**Overview of maximum atomic spin moment and density of states near the Fermi level for crystals that contain silver**

You'll find 7 crystals that contain silver listed below together with their maximum atomic spin moment and density of states near the Fermi level, each calculated with vdW-DF-cx using SIESTA. Bear in mind that the structures were relaxed with a different method, PBEsol, before these runs.

| crystal | structure | max. spin moment of an atom (μB) | DOS within 0.2 eV of the Fermi level (states/eV per atom) |
|---|---|---|---|
| CrAgTeSe | R3m | 3.2 | 0.429 |
| Rb2MnAgF6 | Fm-3m | 3.7 | 0.219 |
| NiAg | P3m1 | 0.5 | 1.155 |
| CoAg | P3m1 | 1.7 | 0.595 |
| Co2CuAg | Cm | 1.6 | 0.912 |
| Co2CuAg3Sn2 | P-4m2 | 1.0 | 0.699 |
| Fe6AgPt | P4/mmm | 2.6 | 1.042 |

Broadly, the higher the density of states near the Fermi level, the smaller the maximum atomic spin moment, though the rule is not strict. Fe6AgPt has a higher density of states near the Fermi level than Co2CuAg3Sn2 (1.042 states/eV per atom against 0.699 states/eV per atom), but its maximum atomic spin moment, 2.6 μB, is larger than that of Co2CuAg3Sn2, 1.0 μB. Of all the crystals here, NiAg has the highest density of states near the Fermi level (1.155 states/eV per atom) and Rb2MnAgF6 the lowest (0.219 states/eV per atom). Whether all of these crystals can be made is not something calculations like these can settle. Some of them exist only on paper.